We ran SevenNet-0 calculations in SevenNet for 10 crystals that contain silicon, and the table shows the resulting elastic constant C44 and mean nearest-neighbour distance.

\begin{tabular}{lrrr}
\hline
crystal & structure & C44 (GPa) & mean nearest-neighbour distance (Å) \\
\hline
Mg2SiSnO6 & R3 & 62.4 & 1.9007 \\
Co4NiSi10 & R-3m & 11.6 & 2.3112 \\
Ni2PtSi6 & P-3m1 & 15.6 & 2.3401 \\
NiRuSi4 & P4/mmm & 20.3 & 2.3926 \\
SiGe11 & P3m1 & 15.3 & 2.4707 \\
IrSi2 & fluorite & 11.2 & 2.4792 \\
Co2ReSi & Heusler & 48.7 & 2.4796 \\
Ti2TaSi2 & P4/mbm & 85.3 & 2.5145 \\
ZnSiSb2 & P3m1 & 8.1 & 2.6031 \\
Mg2Si & antifluorite & 23.1 & 2.7553 \\
\hline
\end{tabular}

If you sort by mean nearest-neighbour distance, Mg2Si comes out on top with 2.7553 Å, while Mg2SiSnO6 sits at the bottom with 1.9007 Å. The mean nearest-neighbour distance does not follow the elastic constant C44 in any obvious pattern within this set.